Scope: 6 crystals of space group P6_3mc that contain tellurium. Quantities: density, lattice parameter a and formation energy. All were calculated with PET-OMAD-S in UPET.

| crystal | density (g/cm³) | a (Å) | formation energy (eV/atom) |
|---|---|---|---|
| ZnTe | 5.72 | 4.29 | -0.403 |
| HgZnTe2 | 6.93 | 4.45 | -0.249 |
| MgZnCdTe3 | 5.09 | 4.46 | -0.518 |
| HgPbTe2 | 6.89 | 4.59 | -0.108 |
| MgHgTe2 | 5.87 | 4.60 | -0.471 |
| HgCdTe2 | 6.85 | 4.60 | -0.254 |

The lattice parameter a of HgZnTe2 is 4.45 Å, close to the 4.46 Å of MgZnCdTe3. The density is not close: 6.93 g/cm³ for HgZnTe2, 5.09 g/cm³ for MgZnCdTe3. In this table the lattice parameter a and the density show no clear relation. Grouped by whether they contain zinc: mean lattice parameter a is 4.40 Å for the 3 that do and 4.60 Å for those that do not.